# Effective electron mass, band gap and effective hole mass of crystals that contain sulfur

Calculated effective electron mass, band gap and effective hole mass for 10 crystals that contain sulfur (rev-vdW-DF2, VASP). All crystal structures had first been relaxed with PBE+D3(BJ). The column of mean atomic mass was worked out from the formulae, not calculated.

```
crystal           electron mass (mₑ)  band gap (eV)  mean atomic mass (u)  hole mass (mₑ)
InS (C2/m)                       0.3          0.668                  73.4            0.31
ZrSeS (P3m1)                     0.5          0.382                  67.4            0.31
HfSn2SeS5 (Cm)                   0.6          0.403                  72.8            0.45
ZrHfSeS5 (Pm)                    0.3          0.635                  63.6            0.62
Sb2S3 (P-3m1)                    0.2          0.342                  67.9            0.64
W2Mo2SeS7 (Pm)                   0.6          0.747                  71.9            0.72
Sn4Se5S3 (Pm)                    0.3          0.475                  80.5            0.72
Bi2SCl2O (P-4m2)                 0.3          1.191                  89.5            0.74
Bi2SI2O (P-4m2)                  0.2          1.154                 120.0            0.88
Nb2SeS3Br4 (Cm)                  1.3          1.088                  68.1            1.80
```

Where the effective hole mass is larger, the band gap tends to be larger as well. The trend fails for Sb2S3 and InS. Although the effective hole mass of Sb2S3 is larger (0.64 mₑ, against 0.31 mₑ), its band gap is smaller, at 0.342 eV against 0.668 eV.